## Surface energy and band gap for films with (001) faces that contain tin: calculated values

For 8 films with (001) faces that contain tin, we calculated surface energy and band gap with PBE as implemented in GPAW, and the results are collected below.

| crystal | crystal structure | film | surface energy (J/m²) | band gap (eV) |
|---|---|---|---|---|
| Ni2CuSn(001) | Cmcm | 4.3 Å | 1.10 | 0.00 |
| Ni3CuSn2(001) | Immm | 12.8 Å | 0.81 | 0.00 |
| CuAuSn2(001) | Pnnm | 8.8 Å | 0.68 | 0.00 |
| CdSnO3(001) | Pnma | 5.6 Å | 0.97 | 0.89 |
| Sn(001) | I4_1/amd | 11.3 Å | 0.41 | 0.00 |
| ZrSnO4(001) | I4_1/amd | 3.4 Å | 1.24 | 0.90 |
| AuSn4(001) | Ccce | 6.7 Å | 0.41 | 0.00 |
| Ni3Sn4(001) | C2/m | 5.1 Å | 0.80 | 0.00 |

If you compare crystals two at a time, the one with the higher surface energy mostly also has the larger band gap. Look at Ni2CuSn(001) and CdSnO3(001) to see that the rule is not strict: Ni2CuSn(001) has a higher surface energy (1.10 J/m² against 0.97 J/m²), but a smaller band gap (0.00 eV against 0.89 eV).